### Point defects in crystals that contain aluminium and their change in volume per atom and distance to the site's neighbours

This table holds the change in volume per atom and distance to the site's neighbours of 8 point defects in crystals that contain aluminium. The numbers come from PBEsol calculations run in GPAW.

```
crystal     crystal structure                                            defect  change in volume (%)  mean distance to neighbours (Å)
MgAl                     P2/m                                          16.7% Li                  -3.1                            3.059
ZrMn4Al8               I4/mmm                                          6.25% Ga                   0.0                            2.835
Al6Ag                    C2/m                        Zn-doped, cell of 28 atoms                  -0.7                            2.832
Ta3Al2W3                  R32                                          12.5% Si                  -0.5                            2.798
Al6CuPt2                P-3m1                                          4.17% Ge                   0.1                            2.792
AlInP2                   P3m1                                            25% Pb                   2.2                            2.651
Al3In2AsP4               Imm2                                            25% Si                   2.0                            2.558
Al2AsP                    R3m  25% Ge, −1.2% biaxial strain in the (0001) plane                   1.4                            2.444
```

Compare the distance to the site's neighbours and change in volume per atom columns. Mostly, where the distance to the site's neighbours is larger, the change in volume per atom is smaller. Compare AlInP2 with 25% Pb (distance to the site's neighbours 2.651 Å, change in volume per atom 2.2 %) with Al2AsP with 25% Ge (distance to the site's neighbours 2.444 Å, change in volume per atom 1.4 %). AlInP2 with 25% Pb has the larger distance to the site's neighbours, yet the larger change in volume per atom.